**Results: band gaps of crystals of four elements**

This section reports the band gaps of 10 crystals of four elements. The values were calculated with VASP, using r2SCAN+rVV10. Prior to these calculations, the structures had been relaxed using PBE. Mean atomic masses were derived from the formulas and are not outputs of the calculations.

```
crystal,structure,mean atomic mass (u),band gap (eV)
GeSnBi4Te8,C2/m,146,0.0
AlIn3Sb3As,R3m,101,0.2
MnCdPI,P3m1,81,0.0
ZrHf2Nb2N5,R3m,70,0.0
Ba2TaRuO6,Fm-3m,65,0.0
Cr6RhRuN2,P4/mmm,54,0.0
YAlInN3,Imm2,45,1.7
Li2TaSbO6,R-3,41,3.4
Sc2AlGaO6,R3,28,5.2
Sc8AlBN10,R-3m,27,0.4
```

In general, the band gap is smaller where the mean atomic mass is higher. A counterexample is AlIn3Sb3As, whose mean atomic mass (101 u) is higher than that of Ba2TaRuO6 (65 u) but whose band gap (0.2 eV) is larger than the value for Ba2TaRuO6 (0.0 eV). Separating the 3 crystals that contain oxygen from the others gives mean band gaps of 2.9 eV and 0.3 eV, respectively.